## Point defects in crystals that contain oxygen: maximum gap near the Fermi level and maximum atomic spin moment

For 10 point defects in crystals that contain oxygen, the maximum gap near the Fermi level and maximum atomic spin moment were calculated with PBEsol in CP2K 2026.2 and collected in the table below. Structural relaxation had been carried out earlier with a different method, HSE06.

| crystal | crystal structure | defect | max. gap near the Fermi level (eV) | max. spin moment of an atom (μB) |
|---|---|---|---|---|
| MnNiHO3 | Cmc2_1 | Au-doped, cell of 24 atoms | 0.79 | 3.8 |
| SrTiO3 | I4/mcm | Ir-doped, cell of 40 atoms | 0.50 | 2.4 |
| BaNi2As2O8 | R-3 | Ir-doped, cell of 52 atoms | 0.48 | 1.6 |
| Sr2Hf3O8 | C2/m | P-doped, cell of 26 atoms | 2.13 | 0.8 |
| BaWO4 | I4_1/a | P-doped, cell of 24 atoms | 2.01 | 0.8 |
| Sc6TeO12 | R-3 | Pb-doped, cell of 38 atoms | 1.71 | 0.7 |
| LaVO4 | P2_1/c | Ti-doped, cell of 24 atoms | 3.00 | 0.7 |
| Nb2O5 | C2/c | Zr-doped, cell of 28 atoms | 2.45 | 0.6 |
| Y2O3 | C2/m | Sn-doped, cell of 30 atoms | 1.66 | 0.6 |
| ZrSiO4 | I4_1/amd | B-doped, cell of 48 atoms | 4.23 | 0.2 |

Crystals with a larger maximum atomic spin moment tended to have a smaller maximum gap near the Fermi level. Not every crystal followed this tendency. P-doped Sr2Hf3O8, with a maximum atomic spin moment of 0.8 μB, had a larger maximum atomic spin moment than Sn-doped Y2O3 (0.6 μB), yet its maximum gap near the Fermi level of 2.13 eV was larger than the 1.66 eV of Sn-doped Y2O3.